**Computed mean nearest-neighbour distance and surface energy of films with (010) faces**

The table below collects the mean nearest-neighbour distance and surface energy of 9 films with (010) faces, all of which were calculated at the SevenNet-0 level with SevenNet.

| crystal | crystal structure | film | mean nearest-neighbour distance (Å) | surface energy (J/m²) |
|---|---|---|---|---|
| TaWMo2(010) | Cmm2 | 9.1 Å | 2.70 | 2.482 |
| Al3Ag(010) | C2/m | 5.9 Å | 2.66 | 0.651 |
| GaIn2SbAs2(010) | Imm2 | 13.1 Å | 2.59 | 0.457 |
| NiCu5(010) | C2/m | 15.1 Å | 2.49 | 1.541 |
| NiCu2Pt(010) | C2/m | 6.7 Å | 2.48 | 1.828 |
| YSc2In2N5(010) | Immm | 4.7 Å | 2.24 | 0.881 |
| MgHf2O5(010) | Cmcm | 10.4 Å | 1.99 | 1.555 |
| MgZnO2(010) | Cm | 4.9 Å | 1.92 | 1.156 |
| TiSiO4(010) | Cmmm | 15.9 Å | 1.83 | 0.867 |

Within this table, the surface energy and the mean nearest-neighbour distance show no clear relation to each other. TiSiO4(010) has the smallest mean nearest-neighbour distance in the table, 1.83 Å, whereas that of TaWMo2(010), 2.70 Å, is the largest.